## Data on maximum zone-centre phonon frequency without LO shift and band gap for crystals that contain copper

Calculations with r2SCAN+rVV10 in VASP gave the maximum zone-centre phonon frequency without LO shift and band gap shown here for 7 crystals that contain copper. The mean atomic mass is not a calculated result. It follows from the chemical formula.

| crystal | structure | mean atomic mass (u) | max. phonon at Γ, no LO shift (cm⁻¹) | band gap (eV) |
|---|---|---|---|---|
| Cu2ReCl6 | R-3 | 58.4 | 347.8 | 0.810 |
| GaCuS2 | P4/mmm | 49.3 | 323.8 | 0.000 |
| CuSe | P4/nmm | 71.3 | 237.0 | 0.000 |
| InCuAgPd | F-43m | 98.2 | 176.5 | 0.000 |
| CuBr2 | CdI2 type | 74.5 | 175.2 | 0.000 |
| CuBr | P4/nmm | 71.7 | 170.9 | 1.319 |
| CuI | P4/nmm | 95.2 | 148.1 | 2.004 |

Crystals with a higher mean atomic mass tend to have a lower maximum zone-centre phonon frequency without LO shift. Against the trend, InCuAgPd, although its mean atomic mass (98.2 u) is higher than that of CuBr (71.7 u), has a maximum zone-centre phonon frequency without LO shift of 176.5 cm⁻¹, which is higher than the 170.9 cm⁻¹ of CuBr.